Listed below are 8 crystals that contain zirconium together with their electronic permittivity, static permittivity, band gap and volume per atom. All values were calculated with r2SCAN using the unnamed code.

| crystal | electronic relative permittivity | static relative permittivity | band gap (eV) | volume per atom (Å³) |
|---|---|---|---|---|
| BaZrO3 (I4/mcm) | 4.5 | 53 | 3.743 | 14.9 |
| Zr2Si3GeO12 (P2) | 2.8 | 6 | 4.997 | 14.9 |
| BaZrN2 (P4/nmm) | 6.8 | 30 | 1.466 | 18.3 |
| ZrAsPS6 (Pm) | 5.9 | 10 | 1.625 | 26.2 |
| ZrO2 (C2/m) | 4.0 | 15 | 4.952 | 14.9 |
| Zr2AsP3S12 (Pm) | 5.8 | 9 | 1.698 | 25.3 |
| ZrTi2Zn3N6 (P31m) | 9.6 | 126 | 1.691 | 11.2 |
| ZrP2S6 (P4_2/m) | 5.7 | 9 | 1.904 | 24.5 |

Of all crystals in the table, Zr2Si3GeO12 has the lowest electronic permittivity (2.8) and ZrTi2Zn3N6 the highest (9.6). In general, the electronic permittivity is lower where the band gap is larger. An exception is found for ZrTi2Zn3N6 and BaZrN2: the band gap of ZrTi2Zn3N6 is larger (1.691 eV against 1.466 eV), yet its electronic permittivity is higher (9.6 against 6.8).